For 8 crystals of space group R-3c, the maximum atomic spin moments given below were calculated with HSEsol in the unnamed plane-wave code. Structural relaxation preceded these calculations and used PBE. Unlike the other columns, the mean atomic mass comes from the formula, not from the calculations.

| crystal | mean atomic mass (u) | max. spin moment of an atom (μB) |
|---|---|---|
| LaMnO3 | 48.37 | 3.5 |
| LaCoO3 | 49.17 | 2.0 |
| Fe2O3 | 31.94 | 0.9 |
| LaNiO3 | 49.12 | 1.2 |
| LaFeO3 | 48.55 | 4.0 |
| ScFeO3 | 29.76 | 0.9 |
| ScMnO3 | 29.58 | 3.5 |
| VBO3 | 21.95 | 1.6 |

The maximum atomic spin moment and the mean atomic mass show no clear relation in this table.